**Crystals of space group Pmn2_1 that contain oxygen and their band gap on the k-point mesh, formation energy and volume per atom**

In this section I turn to 11 crystals of space group Pmn2_1 that contain oxygen. Their band gap on the k-point mesh, formation energy and volume per atom, as listed below, come from calculations with PBE+U that I carried out in VASP. A gap below 0.1 eV counts as zero. Unlike the other columns, the mean atomic mass requires no calculation of the kind described here, since it is fixed by the formula.

```
crystal     gap on the k-point mesh (eV)  formation energy (eV/atom)  mean atomic mass (u)  volume per atom (Å³)
MnB4O7                              3.96                       -2.67                  17.5                  8.33
CaHoMn2O6                           0.00                       -2.80                  41.1                 11.16
NaGdTi2O6                           2.42                       -3.42                  37.2                 11.49
CaPrV2O6                            0.44                       -3.06                  37.9                 11.83
BaTmMn2O6                           0.00                       -2.69                  51.2                 12.07
Li2VAgO4                            2.39                       -2.08                  29.6                 12.46
NaNbV3O9                            1.32                       -2.58                  29.5                 13.14
RbTaV3O9                            1.50                       -2.70                  40.2                 13.29
CsV3SbO9                            1.43                       -2.29                  39.4                 13.55
SrCo2Si2O7                          3.00                       -2.65                  31.1                 13.71
Na5CoO4                             1.70                       -1.54                  23.8                 13.86
```

Of the crystals in the table, Na5CoO4 has the largest volume per atom, 13.86 Å³, and MnB4O7 the smallest, 8.33 Å³. A larger volume per atom goes, in most cases, with a higher formation energy.

I note an exception in CaPrV2O6 and MnB4O7. Although CaPrV2O6 has a larger volume per atom (11.83 Å³) than MnB4O7 (8.33 Å³), its formation energy of -3.06 eV/atom is lower than the -2.67 eV/atom found for MnB4O7. If I take only the 3 crystals that contain manganese, the mean volume per atom comes to 10.52 Å³. The remaining crystals give a mean of 12.92 Å³.